Band gap and ionisation energy of films with (100) faces

The table below lists band gap and ionisation energy for 17 films with (100) faces, all calculated with PBE in SIESTA. Structural relaxation preceded these calculations and was done with r2SCAN.

```
crystal,crystal structure,film,band gap (eV),ionisation energy (eV)
MgSb2O6(100),P4_2/mnm,4.7 Å,1.855,7.9
KHF2(100),I4/mcm,8.2 Å,7.181,7.9
ZrGeO4(100),Cmmm,13.1 Å,1.004,7.6
LaTaSiGeO8(100),I-4m2,6.9 Å,2.905,7.0
HfTiO4(100),Pmma,7.8 Å,2.371,6.6
LaScAl2O6(100),Imm2,8.0 Å,3.059,6.1
BaZrO3(100),I4/mcm,11.9 Å,3.497,5.6
ZnHg2TeS2(100),Imm2,4.3 Å,2.049,5.5
Rb2SiI5Br(100),I4mm,15.8 Å,0.421,5.4
ScIn2N3(100),Cmc2_1,10.7 Å,1.265,5.3
Zn5TeSe2S2(100),Imm2,8.0 Å,1.863,5.1
CuSbS2(100),Pnma,15.0 Å,0.253,5.1
BaTeS2(100),P-42_1m,10.8 Å,1.035,5.1
In3AsP2(100),Imm2,6.3 Å,0.653,5.0
Cs2S3(100),Cmc2_1,11.4 Å,1.542,3.8
YSc4N5(100),C2/m,18.8 Å,0.289,3.4
Sr4CoCuN4(100),C2/m,6.2 Å,0.156,1.4
```

In most cases, a crystal whose band gap is larger also has a higher ionisation energy. Compared with MgSb2O6(100), BaZrO3(100) has a larger band gap, 3.497 eV against 1.855 eV. Even so, its ionisation energy of 5.6 eV is lower than that of MgSb2O6(100), 7.9 eV. A further exception is ZnHg2TeS2(100): its band gap of 2.049 eV is larger than the 1.004 eV of ZrGeO4(100), yet its ionisation energy of 5.5 eV is lower than that of ZrGeO4(100) (7.6 eV). Averaged over the 3 crystals that contain nitrogen, the ionisation energy is 3.4 eV, against 6.0 eV for the rest. Close in band gap at 1.855 eV and 1.863 eV, MgSb2O6(100) and Zn5TeSe2S2(100) stand well apart in ionisation energy, at 7.9 eV and 5.1 eV.